For 6 crystals of space group R-3m that contain nitrogen, mean nearest-neighbour distance and band gap were calculated with revTPSS in VASP and are given in the table.

```
crystal	mean nearest-neighbour distance (Å)	band gap (eV)
CdGeN2	1.88	0.0
TaNb3N4	2.19	0.0
CdSiN2	1.80	0.0
YInN2	2.39	1.5
ZrCdN2	2.29	1.7
CdCN2	1.52	2.4
```

No clear relation between mean nearest-neighbour distance and band gap was found in this table.